## Calculated energy above the bulk, work function, mean nearest-neighbour distance and density of states near the Fermi level of sheets that contain zirconium

The values in the table were not taken from experiment but calculated with rVV10 in the unnamed plane-wave code: they gave the energy above the bulk, work function, mean nearest-neighbour distance and density of states near the Fermi level of 6 sheets that contain zirconium.

| crystal | form | energy above the bulk (J/m²) | work function (eV) | mean nearest-neighbour distance (Å) | DOS within 0.2 eV of the Fermi level (states/eV per atom) |
|---|---|---|---|---|---|
| ZrTaSn2Se8 | single layer | 0.4 | 5.624 | 2.69 | 0.24 |
| ZrHfV2Se8 | 2 layers | 0.4 | 5.605 | 2.59 | 0.49 |
| ZrHfTe2Se2 | single layer | 0.4 | 5.068 | 2.78 | 0.15 |
| Zr2Te3Se | single layer | 0.4 | 5.045 | 2.85 | 0.20 |
| Zr2TiTe6 | single layer | 0.4 | 4.997 | 2.87 | 0.37 |
| Zr2TiWTe8 | single layer | 0.5 | 4.816 | 2.83 | 0.68 |

The table showed a tendency for the work function to be smaller in crystals whose mean nearest-neighbour distance was larger. This did not hold for ZrTaSn2Se8 and ZrHfV2Se8. Although the mean nearest-neighbour distance was larger for ZrTaSn2Se8 (2.69 Å) than for ZrHfV2Se8 (2.59 Å), the work function of ZrTaSn2Se8 (5.624 eV) was larger than that of ZrHfV2Se8 (5.605 eV).